## Computed transverse speed of sound and Poisson's ratio for crystals that contain ruthenium

Below are the transverse speed of sound and Poisson's ratio of 13 crystals that contain ruthenium. All values come from calculations with PBEsol in Quantum ESPRESSO.

\begin{tabular}{lrr}
\hline
crystal & transverse speed of sound (km/s) & Poisson's ratio \\
\hline
TiNb2Ru3 (P4/mmm) & 2.8 & 0.3598 \\
Ti2RuMo (P4/mmm) & 3.1 & 0.3271 \\
YRu2Ge2 (I4/mmm) & 2.7 & 0.3158 \\
LiIn2Ru (Heusler) & 2.3 & 0.3138 \\
Ga2IrRu (Heusler) & 2.8 & 0.3070 \\
NbRu3 (Cu3Au type) & 3.5 & 0.2932 \\
RhRu (P-3m1) & 3.5 & 0.2915 \\
LiAl2Ru (Heusler) & 3.6 & 0.2883 \\
Al2RuOs (P4/mmm) & 3.4 & 0.2809 \\
Ti3RuOs2 (P-3m1) & 3.3 & 0.2802 \\
NiRu3 (P-6m2) & 3.7 & 0.2759 \\
Ru3Mo (Cu3Au type) & 3.9 & 0.2678 \\
RuP2 (Pnnm) & 4.8 & 0.2131 \\
\hline
\end{tabular}

The highest Poisson's ratio in the table belongs to TiNb2Ru3 (0.3598), the lowest to RuP2 (0.2131). The Poisson's ratio and the transverse speed of sound tend to move in opposite directions: crystals with a higher Poisson's ratio mostly show a lower transverse speed of sound. The tendency does not hold for TiNb2Ru3 and LiIn2Ru. Of the two, TiNb2Ru3 has the higher Poisson's ratio (0.3598 against 0.3138), while its transverse speed of sound is higher: 2.8 km/s against 2.3 km/s. Averaged over the 3 crystals that contain titanium, the Poisson's ratio comes to 0.3224. For the others the mean is 0.2847.